We calculated the band gaps of 7 crystals that contain germanium. The method was mBJ. The calculations ran in VASP 6.6.1. The atomic positions and cells had already been relaxed with PBEsol. The column with the mean atomic mass needs no calculation. The formula determines it.

<table>
<tr><th>crystal</th><th>structure</th><th>band gap (eV)</th><th>mean atomic mass (u)</th></tr>
<tr><td>ZrSi2GeO8</td><td>P1</td><td>6.6</td><td>29</td></tr>
<tr><td>GeO2</td><td>P6_322</td><td>6.1</td><td>35</td></tr>
<tr><td>Zr2HfGeO8</td><td>P2/m</td><td>3.7</td><td>47</td></tr>
<tr><td>Ca4Ti2SiGeO12</td><td>I4/mmm</td><td>2.8</td><td>27</td></tr>
<tr><td>SiGe3Sn2N8</td><td>Pm</td><td>2.6</td><td>43</td></tr>
<tr><td>SiGe3</td><td>Cm</td><td>1.0</td><td>61</td></tr>
<tr><td>Ge6TeSe5</td><td>Cm</td><td>0.4</td><td>80</td></tr>
</table>

The mean atomic mass and the band gap tend to move in opposite directions. There may be exceptions. Compare GeO2 with Ca4Ti2SiGeO12. GeO2 has a mean atomic mass of 35 u, Ca4Ti2SiGeO12 one of 27 u. Still, GeO2 has a larger band gap, with 6.1 eV against 2.8 eV.